# Elastic constant C12, minimum optical phonon frequency and Young's modulus for a set of crystals that contain strontium

Here are calculated values for 12 crystals that contain strontium, covering elastic constant C12, minimum optical phonon frequency and Young's modulus, obtained with SevenNet-0 using SevenNet 0.13.0.

```
crystal     structure  C12 (GPa)  min. optical phonon at Γ (cm⁻¹)  Young's modulus (GPa)
Sr2TiNbO6      P4/mmm       97.5                            77.76                    205
Sr2RuSnO6      P4/mmm       85.5                            47.98                    175
SrCaNb2O6      P4/mmm      101.3                           −79.00                    168
Sr3Ru2SnO9     P4/mmm       94.8                            48.97                    166
BaSrPb2O6      P4/mmm       45.5                           −97.28                    111
Sr2ZrPbO6        P4mm       69.2                            25.57                     96
SrNbRu2O6       Fm-3m      155.2                          −382.16                     77
SrCaNF            R3m       44.7                           116.46                     67
Sr2TiNbS6      P4/mmm       34.5                           −84.51                     65
Sr2ClF3           R3m       32.5                            69.69                     51
SrCa6Ge        P4/mmm       17.2                            13.49                     15
K2Ba3Sr3          R3m       13.1                            34.34                     14
```

The minimum optical phonon frequency spans from −382.16 cm⁻¹ for SrNbRu2O6 up to 116.46 cm⁻¹ for SrCaNF. In this table the minimum optical phonon frequency and the elastic constant C12 show no clear relation to each other. The 4 crystals that contain niobium have a mean minimum optical phonon frequency of −116.98 cm⁻¹, against 32.40 cm⁻¹ for the rest.

Keep in mind that a negative value in this phonon table is really an imaginary frequency. An imaginary frequency indicates that the structure is unstable in this form.